# Mean nearest-neighbour distance and elastic constant C13 of crystals that contain nitrogen

For 6 crystals that contain nitrogen, I computed the mean nearest-neighbour distance and elastic constant C13 with GPAW at the PBE+D3(BJ) level, and the results are collected in the following table.

| crystal | structure | mean nearest-neighbour distance (Å) | C13 (GPa) |
|---|---|---|---|
| Li5GaTeN2 | P4/mmm | 2.09 | 23.11 |
| AlBPN | P-6m2 | 1.83 | 0.16 |
| MgSiN2 | R3m | 1.79 | 65.30 |
| ZnSiN2 | R3m | 1.78 | 93.24 |
| B4PN3 | P-6m2 | 1.57 | −3.11 |
| BN | wurtzite | 1.56 | 56.51 |

No clear trend links the mean nearest-neighbour distances in the table to the elastic constants C13. Averaged over the 3 crystals that contain boron, the elastic constant C13 is 17.85 GPa. For the rest of the table, the mean is 60.55 GPa.